Crystals that contain germanium compared by elastic constant C33, elastic constant C44 and bulk modulus

We calculated the elastic constant C33, elastic constant C44 and bulk modulus of 15 crystals that contain germanium. The method was PET-OMat-S, and the runs were done in UPET 0.3.1.

```json
[
  {"crystal": "WSiGe (I4mm)", "C33 (GPa)": 410.17, "C44 (GPa)": 142, "bulk modulus (GPa)": 189.48},
  {"crystal": "Nb3Co3SiGe2 (P-62m)", "C33 (GPa)": 261.35, "C44 (GPa)": 120, "bulk modulus (GPa)": 188.15},
  {"crystal": "Mn3CrGe4 (R3)", "C33 (GPa)": 236.74, "C44 (GPa)": 85, "bulk modulus (GPa)": 120.41},
  {"crystal": "ZrCo6Ge5Sn (P-6m2)", "C33 (GPa)": 398.29, "C44 (GPa)": 64, "bulk modulus (GPa)": 162.00},
  {"crystal": "Os4Si3Ge (R3)", "C33 (GPa)": 364.86, "C44 (GPa)": 61, "bulk modulus (GPa)": 199.47},
  {"crystal": "LaCoAuGe2 (I-4m2)", "C33 (GPa)": 159.15, "C44 (GPa)": 57, "bulk modulus (GPa)": 97.84},
  {"crystal": "Si6Ge7Sn (R3)", "C33 (GPa)": 146.52, "C44 (GPa)": 43, "bulk modulus (GPa)": 67.30},
  {"crystal": "Si3Ge5Sn3C (P3m1)", "C33 (GPa)": 134.87, "C44 (GPa)": 35, "bulk modulus (GPa)": 61.04},
  {"crystal": "TiMoGe (P3m1)", "C33 (GPa)": 211.28, "C44 (GPa)": 32, "bulk modulus (GPa)": 120.52},
  {"crystal": "TaNbGe (I4/mmm)", "C33 (GPa)": 303.04, "C44 (GPa)": 27, "bulk modulus (GPa)": 167.34},
  {"crystal": "Na2Al2SiGe (P4mm)", "C33 (GPa)": 64.90, "C44 (GPa)": 23, "bulk modulus (GPa)": 38.19},
  {"crystal": "Si6Ge7Pb2C (P3m1)", "C33 (GPa)": 90.64, "C44 (GPa)": 21, "bulk modulus (GPa)": 61.28},
  {"crystal": "CuGeTeSe (P4/mmm)", "C33 (GPa)": 112.18, "C44 (GPa)": 20, "bulk modulus (GPa)": 64.62},
  {"crystal": "Co4NiRuGe4 (P4/mmm)", "C33 (GPa)": 239.71, "C44 (GPa)": 13, "bulk modulus (GPa)": 163.55},
  {"crystal": "Lu2GeTe (I-42d)", "C33 (GPa)": 47.89, "C44 (GPa)": 3, "bulk modulus (GPa)": 38.01}
]
```

Now compare the elastic constant C33 with the bulk modulus. Crystals whose elastic constant C33 is higher mostly have a higher bulk modulus too. This is a tendency, not a strict rule. Compare ZrCo6Ge5Sn with Nb3Co3SiGe2. The elastic constant C33 is 398.29 GPa for ZrCo6Ge5Sn and 261.35 GPa for Nb3Co3SiGe2. The bulk modulus is 162.00 GPa for ZrCo6Ge5Sn and 188.15 GPa for Nb3Co3SiGe2. So here the trend breaks, since the bulk modulus of ZrCo6Ge5Sn is lower.